This page collects calculated effective electron mass and transverse speed of sound for 8 crystals of four elements. The calculations used LDA in GPAW.

| crystal | structure | electron mass (mₑ) | transverse speed of sound (km/s) |
|---|---|---|---|
| Na4MgZn3As4 | I-42m | 0.065 | 2.414 |
| Al2CuAgS4 | I-4 | 0.205 | 2.766 |
| BeGaAgS3 | P-1 | 0.220 | 2.275 |
| CaAgTeF | P4/nmm | 0.220 | 2.153 |
| Ca2ZrPbO6 | P4/mmm | 0.333 | 3.538 |
| NaNbSeS | P-6m2 | 0.500 | 3.146 |
| Ba2ZrTiO6 | Fm-3m | 0.559 | 4.201 |
| BaCaPt3O8 | R3m | 1.913 | 2.158 |

The largest effective electron mass in the table belongs to BaCaPt3O8, at 1.913 mₑ. The smallest belongs to Na4MgZn3As4, at 0.065 mₑ. The effective electron mass does not follow the transverse speed of sound in any obvious way. Among the entries, 3 contain oxygen. Their effective electron mass averages 0.935 mₑ, while the other crystals average 0.242 mₑ. Compare CaAgTeF and BaCaPt3O8. The transverse speed of sound is almost equal (2.153 km/s and 2.158 km/s). The effective electron mass is clearly different (0.220 mₑ and 1.913 mₑ).